Crystals of space group C2/m: formation energy and density of states near the Fermi level

This table covers formation energy and density of states near the Fermi level for 8 crystals of space group C2/m. The numbers come from calculations. They were run in CP2K 2026.2 with PBEsol. The atomic mass values are not results of the calculations. They follow from the composition in the formula.

```
crystal    formation energy (eV/atom)  DOS within 0.2 eV of the Fermi level (states/eV per atom)  mean atomic mass (u)
PtRu2                          0.0103                                                        0.9                 132.4
NbPt2Te6                      -0.2430                                                        0.6                 138.7
ZrNb4N5                       -1.3815                                                        0.4                  53.3
RuGe                          -0.0489                                                        0.7                  86.8
WMoSi2Ge2                     -0.2152                                                        0.2                  80.2
TaMo3N4                       -0.7830                                                        0.5                  65.6
Ni3Sn4                        -0.1305                                                        0.4                  93.0
BaBiO3                        -1.8602                                                        0.1                  78.9
```

The formation energy tends to follow the density of states near the Fermi level. Crystals whose density of states near the Fermi level is higher mostly have a formation energy that is higher. Not every pair fits. NbPt2Te6 has the higher density of states near the Fermi level, 0.6 states/eV per atom compared with 0.4 states/eV per atom for Ni3Sn4. Its formation energy, -0.2430 eV/atom, is lower than the -0.1305 eV/atom of Ni3Sn4. Among these crystals, PtRu2 has the highest formation energy. BaBiO3 has the lowest one.